Crystals of three elements, degree of spin polarisation near the Fermi level and maximum atomic spin moment

Values for degree of spin polarisation near the Fermi level and maximum atomic spin moment of 11 crystals of three elements come from PBEsol calculations run in Quantum ESPRESSO. Only the mean atomic mass is not a calculated value. It follows from the formula.

| crystal | degree of spin polarisation (%) | max. spin moment of an atom (μB) | mean atomic mass (u) |
|---|---|---|---|
| Mn3Ni2Pd (P2/m) | 52 | 3.531 | 64.77 |
| MnCo2Si (Heusler) | 98 | 2.837 | 50.22 |
| FeCo6Ni (Pm) | 70 | 2.488 | 58.52 |
| CoNi2Pt3 (P4/mmm) | 56 | 1.987 | 126.93 |
| Fe3Pt2Re3 (Amm2) | 43 | 1.806 | 139.54 |
| Co2Cu2Ag (R-3m) | 43 | 1.712 | 70.57 |
| NiReBi (half-Heusler) | 49 | 1.621 | 151.29 |
| NiPtRh6 (P-6m2) | 2 | 0.934 | 108.90 |
| Nb2Co3Pt3 (P-4m2) | 44 | 0.570 | 118.48 |
| RuPbO3 (Imma) | 21 | 0.544 | 71.25 |
| TiNi4Mo (F-43m) | 0 | 0.537 | 63.10 |

Where the degree of spin polarisation near the Fermi level is higher, the maximum atomic spin moment is mostly larger as well. Compare FeCo6Ni and Mn3Ni2Pd: the degree of spin polarisation near the Fermi level of FeCo6Ni is higher (70 % against 52 %), while its maximum atomic spin moment is smaller (2.488 μB against 3.531 μB). At 3.531 μB, the maximum atomic spin moment of Mn3Ni2Pd is the largest here. The maximum atomic spin moment of TiNi4Mo, 0.537 μB, is the smallest.